The 10 crystals that contain tantalum in the table below are compared by their mean nearest-neighbour distance, density and maximum atomic spin moment, which were computed with VASP at the PBE level.

| crystal | structure | mean nearest-neighbour distance (Å) | density (g/cm³) | max. spin moment of an atom (μB) |
|---|---|---|---|---|
| TaVC2 | Pmm2 | 2.18 | 10.0 | 0.7 |
| TiTaN2O | Fmmm | 2.03 | 7.8 | 0.9 |
| TiTa2NbO8 | Cmmm | 2.03 | 7.4 | 0.4 |
| TaFeGe2O6 | Fm-3m | 2.06 | 6.9 | 0.9 |
| Ta3CoW2Mo3 | R3 | 2.73 | 14.3 | 1.3 |
| Ta2AlCo8Ir | Cm | 2.53 | 11.8 | 1.2 |
| TaCo4Mo | F-43m | 2.49 | 11.5 | 0.4 |
| TaRuO4 | P2_1/c | 2.03 | 9.2 | 0.8 |
| KTaFeBiO6 | P4mm | 2.08 | 5.9 | 3.7 |
| TaV4FeO12 | Cmmm | 1.91 | 5.6 | 3.4 |

The mean nearest-neighbour distance ranges from 1.91 Å for TaV4FeO12, which has the smallest mean nearest-neighbour distance, up to 2.73 Å for Ta3CoW2Mo3, which has the largest mean nearest-neighbour distance. The mean nearest-neighbour distance and the density appear to be linked, since a larger mean nearest-neighbour distance generally comes with a higher density in this set. Not all crystals fit this pattern, as the case of KTaFeBiO6 and TiTaN2O shows: the mean nearest-neighbour distance of KTaFeBiO6 is larger (2.08 Å against 2.03 Å), while its density is lower (5.9 g/cm³ against 7.8 g/cm³).